## Films with (100) faces compared by surface energy, minimum direct gap, electron affinity and ionisation energy

We calculated the surface energy, minimum direct gap, electron affinity and ionisation energy of 20 films with (100) faces with PBE in VASP 6.6.1, and the results are listed below.

| crystal | crystal structure | film | surface energy (J/m²) | minimum direct gap (eV) | electron affinity (eV) | ionisation energy (eV) |
|---|---|---|---|---|---|---|
| MgSiO3(100) | C2/m | 12.6 Å | 0.1 | 4.61 | 3.246 | 7.70 |
| TiO2(100) | P4_2/mnm | 9.3 Å | 0.6 | 2.40 | 5.279 | 7.68 |
| ZrHfO4(100) | Cmmm | 6.9 Å | 0.7 | 3.92 | 3.389 | 7.31 |
| HfO2(100) | Pca2_1 | 7.9 Å | 1.2 | 4.08 | 2.982 | 7.06 |
| ScTaO4(100) | Cmmm | 10.1 Å | 2.0 | 0.40 | 6.063 | 6.31 |
| ScInO3(100) | C2/m | 5.8 Å | 0.8 | 1.92 | 4.229 | 6.08 |
| LiAg3Cl4(100) | C2/m | 6.4 Å | 0.2 | 2.05 | 3.838 | 5.89 |
| Zn2CdSeS2(100) | Imm2 | 4.0 Å | 0.3 | 2.31 | 3.519 | 5.83 |
| GaAlN2(100) | Pmn2_1 | 7.9 Å | 1.9 | 2.10 | 3.608 | 5.71 |
| YScO3(100) | Pnma | 5.7 Å | 1.2 | 3.11 | 2.541 | 5.65 |
| MgZnO2(100) | Ama2 | 11.5 Å | 1.3 | 1.83 | 3.751 | 5.58 |
| GeSe2(100) | Fdd2 | 9.8 Å | 0.2 | 1.18 | 4.271 | 5.45 |
| InAlN2(100) | Pna2_1 | 14.4 Å | 1.6 | 1.11 | 4.310 | 5.23 |
| GaAlAs2(100) | C2 | 20.3 Å | 0.6 | 1.00 | 4.109 | 5.11 |
| GaInTeSe(100) | C2 | 12.7 Å | 0.1 | 0.97 | 4.276 | 5.08 |
| Ga2BAs3(100) | Imm2 | 5.7 Å | 0.6 | 0.47 | 4.774 | 5.00 |
| AlGa2Sb2As(100) | Imm2 | 4.3 Å | 0.4 | 0.81 | 4.097 | 4.91 |
| GaIn2SbAs2(100) | Imm2 | 8.8 Å | 0.4 | 0.85 | 3.982 | 4.83 |
| Cs2Se3(100) | Cmc2_1 | 12.2 Å | 0.2 | 0.91 | 3.503 | 4.41 |
| Mg6SiGe2(100) | Immm | 4.5 Å | 0.7 | 0.35 | 3.408 | 3.76 |

Of all the crystals in the table, MgSiO3(100) has the largest minimum direct gap at 4.61 eV, while Mg6SiGe2(100) has the smallest minimum direct gap at 0.35 eV. A higher ionisation energy mostly goes with a larger minimum direct gap here, although the trend is not strict. ScTaO4(100) goes against this: its ionisation energy is higher than that of GeSe2(100) (6.31 eV against 5.45 eV), yet its minimum direct gap is smaller (0.40 eV against 1.18 eV). If we split the table, the 8 crystals that contain oxygen come to a mean minimum direct gap of 2.78 eV, against 1.18 eV for all others.